**Calculated maximum atomic spin moment and density of states near the Fermi level of point defects in crystals that contain cobalt**

We calculate the maximum atomic spin moment and density of states near the Fermi level of 7 point defects in crystals that contain cobalt with LDA, using GPAW, and collect the results in the table below. The structures come from an earlier relaxation with r2SCAN, not with the method used here.

```
crystal     crystal structure                                    defect  max. spin moment of an atom (μB)  DOS within 0.4 eV of the Fermi level (states/eV per atom)
MnCo2Si               Heusler                Ga-doped, cell of 32 atoms                             2.818                                                       0.50
TiAlCo2               Heusler                Ge-doped, cell of 32 atoms                             0.529                                                       0.71
Co3Pb2S2                 R-3m                                    25% Al                             0.000                                                       0.71
CoCu2Ag                  P3m1                                    25% Fe                             2.735                                                       0.72
Co2GeO4                spinel       Co-on-Ge antisite, cell of 28 atoms                             2.542                                                       0.91
Co                        fcc  far pair of Pb dopants, cell of 27 atoms                             1.609                                                       1.21
MnFeCo3Ni3               P4mm                                  16.7% Pd                             2.703                                                       1.34
```

If you sort by density of states near the Fermi level, the maximum atomic spin moments come out with no clear pattern. Co3Pb2S2 with 25% Al (0.71 states/eV per atom) and CoCu2Ag with 25% Fe (0.72 states/eV per atom) hardly differ in density of states near the Fermi level. Their maximum atomic spin moment values, 0.000 μB and 2.735 μB, differ clearly.